The density, mean nearest-neighbour distance and formation energy of crystals of three elements

Below you will find 6 crystals of three elements. Their density, mean nearest-neighbour distance and formation energy were calculated with SevenNet-0, and SevenNet was the program used. Unlike the other columns, the mean atomic mass comes from the formula alone, not from the calculations.

| crystal | structure | density (g/cm³) | mean nearest-neighbour distance (Å) | mean atomic mass (u) | formation energy (eV/atom) |
|---|---|---|---|---|---|
| LaGaSe3 | R3c | 4.7 | 2.489 | 89.1 | −1.19 |
| LaPd2Si2 | I4/mmm | 7.3 | 2.621 | 81.6 | −0.95 |
| ZrHf3S8 | Pmm2 | 6.0 | 2.554 | 73.6 | −1.39 |
| ZrHfO4 | R-3m | 8.3 | 2.202 | 55.6 | −3.41 |
| Pb2P2O7 | Fd-3m | 7.6 | 1.964 | 53.5 | −1.10 |
| VMo2N3 | P-3m1 | 8.1 | 2.130 | 47.5 | −0.70 |

One trend stands out: when the mean atomic mass is higher, the mean nearest-neighbour distance is in most cases larger too. Exceptions do occur, such as LaGaSe3 compared with LaPd2Si2. With 89.1 u against 81.6 u, LaGaSe3 has the higher mean atomic mass, but its mean nearest-neighbour distance (2.489 Å) is smaller than that of LaPd2Si2 (2.621 Å). A quick scan shows that the mean nearest-neighbour distance ranges from 1.964 Å for Pb2P2O7 up to 2.621 Å for LaPd2Si2.